Below you find the band gaps for 11 crystals that contain indium. The numbers are calculated values. We used PBE in GPAW. Before these calculations, the structures had been relaxed with PBEsol. The mean atomic mass is not a calculated result. It follows from the formula.

\begin{tabular}{lrr}
\hline
crystal & mean atomic mass (u) & band gap (eV) \\
\hline
AlIn3Sb2As2 (Pm) & 95.60 & 0.00 \\
ZnIn4CdSe8 (C2) & 90.63 & 0.86 \\
MgIn2O4 (spinel) & 45.42 & 1.98 \\
InCuPI (I2\_12\_12\_1) & 84.06 & 0.24 \\
GaInAsP (Pmm2) & 72.61 & 0.37 \\
Ga3InN4 (P3m1) & 47.50 & 0.73 \\
InAu3 (Pmmn) & 176.43 & 0.00 \\
K6InAuS4 (R-3) & 56.22 & 0.79 \\
Li6InAuS4 (R-3) & 40.14 & 1.36 \\
In3SbP2 (I-4m2) & 88.03 & 0.00 \\
In4Ag (P-6m2) & 113.43 & 0.00 \\
\hline
\end{tabular}

In most cases a larger band gap goes with a lower mean atomic mass. Compare ZnIn4CdSe8 with GaInAsP. The band gap is 0.86 eV for ZnIn4CdSe8 and 0.37 eV for GaInAsP. By the tendency, you would expect the opposite of what we find: the mean atomic mass of ZnIn4CdSe8 is higher, 90.63 u against 72.61 u. A calculated crystal is not always a real one. Calculations of this kind do not show whether all of these can be made, and some exist only on paper.